## Calculation record: density, lattice parameter a and degree of spin polarisation near the Fermi level of crystals of space group P4/nmm

Listed below are 16 crystals of space group P4/nmm with their density, lattice parameter a and degree of spin polarisation near the Fermi level, calculated in the unnamed code at the PBEsol level.

| crystal | density (g/cm³) | a (Å) | degree of spin polarisation (%) |
|---|---|---|---|
| CaMnBi2 | 8.3 | 4.5079 | 11 |
| ThCo2Sn2 | 10.2 | 4.3869 | 3 |
| LaCrBiO | 8.3 | 4.2236 | 30 |
| LaCrSbO | 6.9 | 4.1894 | 31 |
| YMnAl | 4.8 | 4.1868 | 39 |
| ThCo2As2 | 10.5 | 4.1339 | 6 |
| ThCo2Ge2 | 10.3 | 4.0780 | 7 |
| LaCrAsO | 6.6 | 4.0557 | 24 |
| LaCoSi | 6.6 | 3.9943 | 37 |
| LaCrPO | 5.8 | 3.9796 | 11 |
| PrFeAsO | 7.8 | 3.8986 | 85 |
| MnAlGe | 5.9 | 3.8480 | 46 |
| MgMnGe | 5.3 | 3.8283 | 16 |
| NbNiGe2 | 8.5 | 3.6521 | 5 |
| LaVBN | 6.5 | 3.6289 | 31 |
| ZrRuN | 8.4 | 3.0022 | 9 |

Ordering the crystals by degree of spin polarisation near the Fermi level shows that the density is generally lower where the degree of spin polarisation near the Fermi level is higher. PrFeAsO and MgMnGe depart from this tendency. The degree of spin polarisation near the Fermi level of PrFeAsO is higher (85 % against 16 %), but its density is higher (7.8 g/cm³ against 5.3 g/cm³).

Likewise, LaCrSbO has a higher degree of spin polarisation near the Fermi level than LaCrPO (31 % against 11 %) and still shows a higher density (6.9 g/cm³ against 5.8 g/cm³). Along LaCrPO 11 %, LaCrAsO 24 %, LaCrSbO 31 %, LaCrBiO 30 %, where only one element changes down its group, the degree of spin polarisation near the Fermi level shows no steady trend. The degree of spin polarisation near the Fermi level is highest for PrFeAsO, at 85 %, and lowest for ThCo2Sn2, at 3 %. Splitting the table gives 3 crystals that contain thorium, with a mean degree of spin polarisation near the Fermi level of 5 %. The other crystals average 29 %.